# Computed mean nearest-neighbour distance, energy above the bulk and band gap for sheets that contain tellurium

Each of the 6 sheets that contain tellurium below appears with its mean nearest-neighbour distance, energy above the bulk and band gap. The values come from calculations with PBEsol+D3 in SIESTA.

\begin{tabular}{lrrrr}
\hline
crystal & form & mean nearest-neighbour distance (Å) & energy above the bulk (J/m²) & band gap (eV) \\
\hline
Bi2Te3 & 2 layers & 3.0960 & 0.53 & 0.5 \\
Bi2Sb2Te3Se3 & 2 layers & 2.9145 & 0.52 & 0.5 \\
In2TeSe & 2 layers & 2.7374 & 0.38 & 0.8 \\
Sn4Te3SeS4 & single layer & 2.7088 & 0.50 & 0.0 \\
GaTe & 2 layers & 2.5495 & 0.34 & 0.9 \\
Ga2TeSe & single layer & 2.4996 & 0.38 & 1.4 \\
\hline
\end{tabular}

On the whole, the energy above the bulk falls as the band gap rises: where the band gap is larger, the energy above the bulk is mostly lower. Compare Bi2Te3 with Sn4Te3SeS4: the band gap of Bi2Te3, 0.5 eV, exceeds that of Sn4Te3SeS4, 0.0 eV, yet the energy above the bulk of Bi2Te3, 0.53 J/m², is higher than the 0.50 J/m² of Sn4Te3SeS4. The band gap ranges from 0.0 eV for Sn4Te3SeS4 to 1.4 eV for Ga2TeSe.